# Calculated volume per atom, formation energy, density and minimum direct gap for crystals of space group I4/mcm that contain oxygen

The table lists volume per atom, formation energy, density and minimum direct gap for 6 crystals of space group I4/mcm that contain oxygen, all calculated at the PBE level with SIESTA. PBE usually gives volumes slightly larger than measured, and so densities slightly too low.

```
crystal  volume per atom (Å³)  formation energy (eV/atom)  density (g/cm³)  minimum direct gap (eV)
LaLuO3                 14.969                      -3.389              8.0                     2.41
SrHfO3                 13.956                      -3.543              7.5                     4.09
LuYO3                  14.161                      -3.223              7.3                     2.06
LuScO3                 13.532                      -2.899              6.6                     0.83
SrZrO3                 14.243                      -3.385              5.3                     3.64
SrTiO3                 12.234                      -3.287              5.0                     1.87
```

Broadly, where the formation energy is higher, the minimum direct gap is smaller. Not every pair fits. LuYO3 has -3.223 eV/atom for the formation energy and SrTiO3 has -3.287 eV/atom, but the minimum direct gap of LuYO3 (2.06 eV) is larger than that of SrTiO3 (1.87 eV). Between LuScO3 (0.83 eV) and SrHfO3 (4.09 eV) lies the whole spread of minimum direct gap in this table.